## Elastic constant C44 and transverse speed of sound of crystals of space group F-43m, a worked exercise

The elastic constant C44 and transverse speed of sound of 12 crystals of space group F-43m appear in the table that follows. They come from calculations with MACE-MPA-0, carried out in MACE.

```
crystal     C44 (GPa)  transverse speed of sound (km/s)
MgAl4PbO8        54.7                             3.110
ZnIn4CdO8        61.5                             2.747
TaNbRuW         104.3                             2.807
Mg4TiSiO8        98.9                             5.108
LiAlPtSn         15.8                             1.018
SiGe6O8          30.4                             2.292
TiTaRuW          76.8                             2.407
SiCO4           103.1                             5.748
ZrSiO4           20.4                             2.716
BaSrTiSnO6       95.3                             3.938
SiPb6O8          21.5                             1.519
SiSn6O8          17.8                             1.477
```

At one end of the range of transverse speeds of sound stands SiCO4, with 5.748 km/s. At the other end is LiAlPtSn, with 1.018 km/s. As a general tendency, where the elastic constant C44 is higher, the transverse speed of sound is higher too. Compare TaNbRuW with Mg4TiSiO8: TaNbRuW has the higher elastic constant C44, 104.3 GPa as against 98.9 GPa, and yet its transverse speed of sound (2.807 km/s) is lower than that of Mg4TiSiO8 (5.108 km/s). Comparing SiGe6O8 with ZrSiO4 gives another exception. Although SiGe6O8 has the higher elastic constant C44, at 30.4 GPa against 20.4 GPa, its transverse speed of sound of 2.292 km/s is lower than the 2.716 km/s found for ZrSiO4. The elastic constant C44 hardly distinguishes TaNbRuW (104.3 GPa) from SiCO4 (103.1 GPa), yet their transverse speeds of sound differ markedly, at 2.807 km/s and 5.748 km/s. In SiGe6O8 2.292 km/s, SiSn6O8 1.477 km/s, SiPb6O8 1.519 km/s the transverse speed of sound does not move in one direction all the way down the group.